We calculated the band gap, electron affinity and ionisation energy of 7 films that contain carbon with HSE06@PBE, using GPAW 26.7.0, and collect the values below. Before these calculations, all structures were relaxed with a different method, PBE.

| crystal | crystal structure | film | band gap (eV) | electron affinity (eV) | ionisation energy (eV) |
|---|---|---|---|---|---|
| Si2CN4(100) | Aea2 | 5.5 Å | 4.935 | 2.4 | 7.297 |
| GeC(10-10) | wurtzite | 14.1 Å, H-capped | 3.397 | 1.5 | 4.849 |
| NaC(110) | I4_1/acd | 12.0 Å | 4.427 | 1.4 | 5.858 |
| Cs2TeC2SN2(100) | – | 8 Å, Te at the surface | 4.344 | 1.4 | 5.694 |
| CaPbB4C4(100) | I422 | 5.4 Å | 1.229 | 3.7 | 4.906 |
| Al2TeC(11-20) | R3m | 11.0 Å | 1.348 | 3.7 | 5.059 |
| MgC2(001) | I4/mmm | 11.3 Å | 3.658 | 4.0 | 7.648 |

The band gap spans from 1.229 eV for CaPbB4C4(100) to 4.935 eV for Si2CN4(100). In most pairs of crystals, the one with the higher ionisation energy also has the larger band gap. An exception appears between MgC2(001) (ionisation energy 7.648 eV, band gap 3.658 eV) and NaC(110) (ionisation energy 5.858 eV, band gap 4.427 eV). The ionisation energy is higher for MgC2(001), but its band gap is smaller. A similar ionisation energy does not guarantee a similar band gap. GeC(10-10) and CaPbB4C4(100) have ionisation energies of 4.849 eV and 4.906 eV but band gaps of 3.397 eV and 1.229 eV.